**Calculated Poisson's ratio, elastic constant C11, mean nearest-neighbour distance and transverse speed of sound for crystals of three elements**

The following table collects the Poisson's ratio, elastic constant C11, mean nearest-neighbour distance and transverse speed of sound for 8 crystals of three elements. Every entry comes from a calculation with SevenNet-l3i5 in SevenNet.

```
crystal           Poisson's ratio  C11 (GPa)  mean nearest-neighbour distance (Å)  transverse speed of sound (km/s)
Sr3MgO (Pm-3m)              0.265         51                                2.911                               2.3
NaTaAs2 (R-3m)              0.333         72                                2.746                               1.5
NbWC (P3m1)                 0.347        286                                2.141                               2.5
NbCo2Rh (P4/mmm)            0.378        292                                2.622                               2.4
ZrRu3B2 (P6/mmm)            0.351        342                                2.310                               3.1
TaMoN (P3m1)                0.380        354                                2.136                               2.4
GaIrO4 (I4_1md)             0.330        369                                1.957                               3.1
CrMoN2 (P-3m1)              0.315        385                                2.110                               3.9
```

Of all the crystals listed, Sr3MgO has the largest mean nearest-neighbour distance, 2.911 Å, while GaIrO4 has the smallest, 1.957 Å. Now compare elastic constant C11 with mean nearest-neighbour distance. On the whole, the crystals with a higher elastic constant C11 are the ones whose mean nearest-neighbour distance is smaller. A departure from this is found for NbCo2Rh and NbWC. Although the elastic constant C11 of NbCo2Rh is higher (292 GPa versus 286 GPa), its mean nearest-neighbour distance is larger (2.622 Å versus 2.141 Å).